For 18 point defects in crystals that contain oxygen, distance to the site's neighbours and maximum atomic spin moment were computed using PBEsol in VASP, and the results are collected below.

| crystal | crystal structure | defect | mean distance to neighbours (Å) | max. spin moment of an atom (μB) |
|---|---|---|---|---|
| La3YO6 | Cm | 16.7% N | 2.3472 | 0.4 |
| Al2O3 | R-3 | P-doped, cell of 40 atoms | 2.3063 | 0.3 |
| La2BiO2 | I4/mmm | Nd-doped, cell of 25 atoms | 2.3040 | 2.9 |
| Mg6ZnO7 | R-3m | 4.76% N | 2.1409 | 0.5 |
| Li2TaNbO6 | R3 | Co-doped, cell of 40 atoms | 2.1176 | 1.9 |
| Ba2TiPbO6 | Fm-3m | 4.17% N | 2.0711 | 0.5 |
| CrO2 | P4_2/mnm | Sc-doped, cell of 24 atoms | 2.0437 | 2.1 |
| LiTaGeO5 | C2/c | In-doped, cell of 32 atoms | 2.0264 | 0.1 |
| Ta2NbSbO10 | Cm | 5% N | 1.9865 | 0.5 |
| BaSrTi2O6 | Amm2 | 16.7% N | 1.9835 | 0.5 |
| CrFeO3 | R-3 | Ni-doped, cell of 40 atoms | 1.9787 | 3.7 |
| LiAsO3 | R-3 | N-doped, cell of 40 atoms | 1.9527 | 0.6 |
| Ga2O3 | C2/m | 5.56% N | 1.9324 | 0.6 |
| WMoO6 | Cmm2 | 4.17% N | 1.9220 | 0.4 |
| MgNi4O8 | R-3m | 12.5% N | 1.8751 | 0.8 |
| Ba2CoWO6 | Fm-3m | 16.7% N | 1.8520 | 1.9 |
| Na3In2CoO6 | C2/m | 5.56% N | 1.8344 | 0.4 |
| MgVCrO4 | Imma | P-doped, cell of 28 atoms | 1.7366 | 2.5 |

At 2.3472 Å, the distance to the site's neighbours of La3YO6 with 16.7% N is the largest in the set, while P-doped MgVCrO4 sits at the bottom with 1.7366 Å. No clear relation between distance to the site's neighbours and maximum atomic spin moment shows up in this table.